Calculated density, lattice parameter a and density of states near the Fermi level for crystals of space group Fm-3m that contain oxygen

Table of density, lattice parameter a and density of states near the Fermi level, calculated with rev-vdW-DF2 in VASP 6.6.1, covering 6 crystals of space group Fm-3m that contain oxygen.

<table>
<tr><th>crystal</th><th>density (g/cm³)</th><th>a (Å)</th><th>DOS within 0.2 eV of the Fermi level (states/eV per atom)</th></tr>
<tr><td>Ba2ZnOsO6</td><td>7.789</td><td>8.113</td><td>0.493</td></tr>
<tr><td>Ba2CdOsO6</td><td>7.657</td><td>8.359</td><td>0.512</td></tr>
<tr><td>Ba2CaOsO6</td><td>6.795</td><td>8.375</td><td>0.522</td></tr>
<tr><td>Sc6Al2O</td><td>3.323</td><td>8.789</td><td>1.007</td></tr>
<tr><td>Sc6Ga2O</td><td>4.282</td><td>8.704</td><td>1.037</td></tr>
<tr><td>Sc6In2O</td><td>4.813</td><td>8.926</td><td>1.097</td></tr>
</table>

On the whole, crystals with a larger lattice parameter a also have a higher density of states near the Fermi level, though not without exception. The trend fails for Sc6Al2O and Sc6Ga2O. Although the lattice parameter a of Sc6Al2O is larger (8.789 Å, against 8.704 Å), its density of states near the Fermi level is lower, at 1.007 states/eV per atom against 1.037 states/eV per atom. Taking only the 3 crystals that contain scandium gives a mean density of states near the Fermi level of 1.047 states/eV per atom. All other entries give 0.509 states/eV per atom.